Each row of the table corresponds to one of 16 point defects in crystals that contain nickel and gives its maximum atomic spin moment and change in volume per atom. The values were calculated with PBEsol using Quantum ESPRESSO.

| crystal | crystal structure | defect | max. spin moment of an atom (μB) | change in volume (%) |
|---|---|---|---|---|
| MnNiSb | half-Heusler | Pb-doped, cell of 24 atoms | 3.497 | 0.4 |
| NiRuMo6 | Pm-3 | Mn-doped, cell of 32 atoms | 1.818 | 0.2 |
| CaHfNi10 | P6/mmm | 10% Cd | 0.282 | 6.2 |
| FeCo2Ni | P4/mmm | 25% Au | 2.660 | 4.1 |
| Ni | fcc | Pd-doped, cell of 27 atoms | 0.719 | 1.7 |
| Fe2NiPt | P4/mmm | 25% Co | 2.759 | 0.0 |
| Fe3Co2Ni3 | P-4m2 | 16.7% Zn | 2.652 | 1.4 |
| Fe3Ni | Fm-3m | Ag-doped, cell of 32 atoms | 2.708 | 1.8 |
| CoNiCu | P3m1 | 11.1% Li | 1.687 | -0.2 |
| Rb2NiF6 | Fm-3m | 4.17% O | 0.630 | 0.4 |
| MnFe2Ni9 | Cmmm | 11.1% Ag | 3.348 | 5.3 |
| MnNi2Sn | Heusler | 12.5% Mg | 3.472 | 0.8 |
| FeNi5Pt2 | P4/mmm | 20% Pd | 2.965 | 4.6 |
| MnFeNi6 | P4/mmm | 16.7% Li, −2% biaxial strain in the (001) plane | 3.272 | 0.1 |
| MnNi6Pd | P4/mmm | 4.17% Zn | 3.021 | 0.7 |
| Sr2NiWO6 | I4/m | 8.33% N | 1.293 | -1.6 |

The change in volume per atom is largest for CaHfNi10 with 10% Cd, with 6.2 %, and smallest for Sr2NiWO6 with 8.33% N, with -1.6 %. In this table, the maximum atomic spin moment and the change in volume per atom show no clear relation to each other. Although the maximum atomic spin moment of FeNi5Pt2 with 20% Pd is close to that of MnNi6Pd with 4.17% Zn, at 2.965 μB compared with 3.021 μB, the two crystals have clearly different changes in volume per atom, 4.6 % for FeNi5Pt2 with 20% Pd and 0.7 % for MnNi6Pd with 4.17% Zn.